The table below lists the volume per atom and band gap of 18 crystals of space group I-4, calculated with LDA in SIESTA.

```
crystal      volume per atom (Å³)  band gap (eV)
ZrHfNb2O8                   10.37            0.0
CuAgHgSnSe4                 25.53            0.0
VAg4O4                      13.86            0.0
In2CuAgS4                   21.82            0.2
In2CdTe4                    33.41            0.7
MgAg2SiTe4                  29.55            0.8
ZnAg2GeS4                   20.60            0.8
NaGa2AgSe4                  24.73            0.9
Zn2GeSnP4                   20.71            1.0
Ga2CdTe4                    30.57            1.0
Al2HgTe4                    30.21            1.2
Al2CuAgTe4                  28.04            1.2
ZnAlCdAgS4                  20.85            1.7
Al2CdTe4                    30.81            1.7
Li2CuPS4                    17.74            2.0
LiGeBS4                     18.33            2.3
Zr2SiGeO8                    9.90            4.0
Hf2SiGeO8                    9.70            4.4
```

The band gap decreases with each step down the group, as seen in the series Al2CdTe4 1.7 eV, Ga2CdTe4 1.0 eV, In2CdTe4 0.7 eV. In the present data, the volume per atom gives no reliable indication of the band gap. Separating the 3 crystals that contain silicon from the others gives mean values of the band gap of 3.1 eV and 1.0 eV, respectively.